# Calculated band gaps of crystals that contain silicon

The table below holds 13 crystals that contain silicon. Its columns give the band gaps. The values come from calculations with LDA in GPAW with local orbitals. The atomic positions and cells had already been relaxed with PBEsol. The mean atomic mass is not a calculated result. It follows directly from the formula.

\begin{tabular}{lrrr}
\hline
crystal & structure & mean atomic mass (u) & band gap (eV) \\
\hline
TaCoIrSi2 & Cmme & 98 & 0.000 \\
HfCoIrSi2 & Cmme & 97 & 0.000 \\
SiSn & zinc blende & 73 & 0.467 \\
TiCoIrSi2 & Cmme & 71 & 0.000 \\
Si8Ge7C & F-43m & 47 & 0.000 \\
HfSiO4 & Cmmm & 45 & 1.525 \\
In2Si2O7 & C2/m & 36 & 2.689 \\
Zr2SiGeO8 & Cmm2 & 34 & 2.266 \\
Si2SnO6 & C222 & 30 & 3.200 \\
Ga2Si2O7 & C2/m & 28 & 3.532 \\
ZrSi2O6 & C222 & 27 & 4.826 \\
MgAl2Si2 & P-3m1 & 27 & 0.000 \\
Si2GeO6 & C222 & 25 & 4.571 \\
\hline
\end{tabular}

Look at the mean atomic mass and the band gap side by side. Where the mean atomic mass is higher, the band gap is mostly smaller. One exception is In2Si2O7 against MgAl2Si2. In2Si2O7 has the higher mean atomic mass (36 u against 27 u). Yet its band gap is larger: 2.689 eV against 0.000 eV. The mean band gap is 3.230 eV for the 7 crystals that contain oxygen. It is 0.078 eV for the others. With LDA, calculated band gaps usually come out too small compared with measurements.